Values of maximum gap near the Fermi level and distance to the site's neighbours for 9 point defects in crystals that contain gallium follow. They were calculated with LDA in CP2K 2026.2.

| crystal | crystal structure | defect | max. gap near the Fermi level (eV) | mean distance to neighbours (Å) |
|---|---|---|---|---|
| Ga2O3 | R-3c | 25% Cd | 1.97 | 2.2372 |
| GaInSeS | – | As-doped, sheet, cell of 36 atoms | 0.94 | 2.5920 |
| GaAlP2 | Pm | 12.5% Zn | 1.31 | 2.3277 |
| Ga2In3P5 | I-4m2 | 10% Te | 0.56 | 2.7442 |
| Ga2AsP | Cm | 16.7% Sn | 0.37 | 2.5733 |
| Ga4As3P | R3m | 6.25% Zn | 0.58 | 2.3887 |
| GaP | zinc blende | 6.25% Bi | 1.08 | 2.5900 |
| Al3Ga2As3P2 | Cm | 12.5% S | 1.28 | 2.4239 |
| AlGa2In3N6 | P3m1 | O-doped, cell of 48 atoms | 0.21 | 2.1060 |

The maximum gap near the Fermi level ranges from 0.21 eV for O-doped AlGa2In3N6 to 1.97 eV for Ga2O3 with 25% Cd. The distance to the site's neighbours does not follow the maximum gap near the Fermi level in any clear way here.